Crystals that contain indium: volume per atom, formation energy and density

The volume per atom, formation energy and density in this table come from PBE calculations in VASP 6.6.1 and cover 14 crystals that contain indium. I took the mean atomic mass straight from the formula, not from the calculations.

| crystal | structure | volume per atom (Å³) | formation energy (eV/atom) | density (g/cm³) | mean atomic mass (u) |
|---|---|---|---|---|---|
| In3ICl2 | P-6m2 | 36.577 | −0.7199 | 4.1 | 90.4 |
| In4SbAs3 | Cm | 31.276 | −0.1991 | 5.3 | 100.7 |
| ScInGeTe4 | Cccm | 30.664 | −0.4465 | 5.7 | 106.1 |
| AlGaIn4As2P4 | Cm | 25.413 | −0.3014 | 4.5 | 69.1 |
| Lu2Al3In3 | Pmm2 | 21.523 | −0.3146 | 7.5 | 96.9 |
| AlIn3As2N2 | P3m1 | 20.613 | 0.0942 | 5.5 | 68.7 |
| In2SeN | R-3m | 18.744 | 0.1071 | 7.1 | 80.7 |
| Al2InNi | P2/m | 16.964 | −0.0034 | 5.6 | 56.9 |
| Al5InP3N3 | P3m1 | 16.024 | −0.4935 | 3.3 | 32.1 |
| InCuO2 | P3m1 | 14.416 | −0.8673 | 6.1 | 52.6 |
| Mn3In4Ni8Re | Pm-3m | 14.002 | −0.0101 | 9.5 | 80.0 |
| AlGaIn3N5 | Cm | 13.941 | −0.2646 | 6.1 | 51.1 |
| In2PO5 | P-1 | 13.127 | −1.8629 | 5.4 | 42.6 |
| Ti3InO6 | R3 | 11.384 | −2.4822 | 5.2 | 35.4 |

Of all entries, In3ICl2 has the largest volume per atom, at 36.577 Å³, and Ti3InO6 has the smallest, at 11.384 Å³. Sorting by volume per atom puts the crystals roughly, but not exactly, in order of rising mean atomic mass. Al2InNi does not fit the trend. Compared with Mn3In4Ni8Re, its volume per atom is larger (16.964 Å³ against 14.002 Å³), while its mean atomic mass is lower (56.9 u against 80.0 u).